Crystals that contain silicon: effective hole mass and band gap

Here we compare 6 crystals that contain silicon. For each one the table gives the effective hole mass and band gap. The values come from PBEsol calculations in GPAW 26.7.0. All structures are first relaxed with LDA. Only then do we compute the values. With PBEsol, band gaps usually come out smaller than measured values.

| crystal | structure | hole mass (mₑ) | band gap (eV) |
|---|---|---|---|
| HfSi4GeN8 | R3m | 0.677 | 1.48 |
| HfSiC2 | P3m1 | 0.793 | 1.14 |
| SnSiO3 | Amm2 | 1.071 | 0.90 |
| SiGeSn2O8 | Immm | 1.322 | 1.70 |
| ScInSi2O7 | C2 | 2.184 | 3.77 |
| SiSe2O6 | P2_1/c | 2.586 | 4.24 |

The effective hole mass and the band gap tend to rise together. A larger effective hole mass usually goes with a larger band gap. An exception is SnSiO3 against HfSi4GeN8. Its effective hole mass is larger (1.071 mₑ against 0.677 mₑ), yet its band gap is smaller (0.90 eV against 1.48 eV). SnSiO3 shows the smallest band gap, 0.90 eV. SiSe2O6 shows the largest, 4.24 eV.